The following table gives calculated values of band gap and formation energy for 12 crystals of four elements. The calculations were carried out in Quantum ESPRESSO 7.5 at the PBE level. The column giving the mean atomic mass is determined by the formula of each crystal rather than by the calculations.

| crystal | band gap (eV) | formation energy (eV/atom) | mean atomic mass (u) |
|---|---|---|---|
| VW3Si4Ge4 (Imm2) | 0.000 | −0.1450 | 83.78 |
| Cd3Pt3SnSb (Pmm2) | 0.000 | −0.1708 | 145.37 |
| HfSi3Pb2N8 (Pm) | 0.461 | −0.2695 | 56.37 |
| Ti2WMoSi8 (C222) | 0.000 | −0.4670 | 50.02 |
| Zn3Cd2SnO6 (P3m1) | 0.000 | −1.1244 | 52.97 |
| ScAlBr5Cl (P1) | 2.097 | −1.4570 | 63.36 |
| TiRu2GeO8 (Immm) | 0.000 | −1.5691 | 37.55 |
| TaNbH2O6 (R-3) | 2.130 | −1.9112 | 37.19 |
| Si6GeSnO16 (C2/m) | 3.153 | −2.2564 | 25.66 |
| LiTa2AgO6 (R3) | 2.395 | −2.3262 | 57.27 |
| Zr2HfPb3O9 (P4/mmm) | 2.354 | −2.4680 | 75.10 |
| Li2HfWO6 (C2) | 3.479 | −2.5506 | 47.22 |

The 7 crystals that contain oxygen have a mean band gap of 1.930 eV, while the remaining crystals average 0.512 eV. On the whole, the formation energy is lower where the band gap is larger, even if not every pair of crystals follows this pattern. Not all crystals follow the trend, as HfSi3Pb2N8 and TiRu2GeO8 show. The band gap is larger for HfSi3Pb2N8 (0.461 eV versus 0.000 eV), but the formation energy of HfSi3Pb2N8, −0.2695 eV/atom, is higher than that of TiRu2GeO8, −1.5691 eV/atom.